Comparison of crystals that contain arsenic by calculated minimum direct gap and volume per atom

The table collects the calculated minimum direct gap and volume per atom of 9 crystals that contain arsenic, obtained with PBEsol+D3(BJ) as implemented in GPAW 26.7.0.

| crystal | minimum direct gap (eV) | volume per atom (Å³) |
|---|---|---|
| In2AsP (Pmn2_1) | 0.22 | 25.8 |
| GaAlAs2 (P-4m2) | 1.16 | 22.4 |
| GaAs (wurtzite) | 0.60 | 22.4 |
| AlGa2As3 (I-4m2) | 1.00 | 22.4 |
| AlAs (wurtzite) | 1.79 | 22.3 |
| AlGa2As2P (Imm2) | 1.42 | 21.6 |
| Al4AsP3 (Amm2) | 1.26 | 20.6 |
| In2AsP (R3m) | 0.18 | 25.9 |
| Al2Ga2AsP3 (Amm2) | 1.38 | 20.6 |

The minimum direct gap is largest for AlAs (1.79 eV) and smallest for In2AsP (R3m) (0.18 eV). Crystals with a larger minimum direct gap tend to have a smaller volume per atom. An exception to this tendency is provided by AlAs and Al4AsP3: AlAs has the larger minimum direct gap of the two (1.79 eV against 1.26 eV), yet its volume per atom (22.3 Å³) is larger than that of Al4AsP3 (20.6 Å³). A mean minimum direct gap of 1.33 eV is obtained for the 6 crystals that contain aluminium, and one of 0.33 eV for the rest.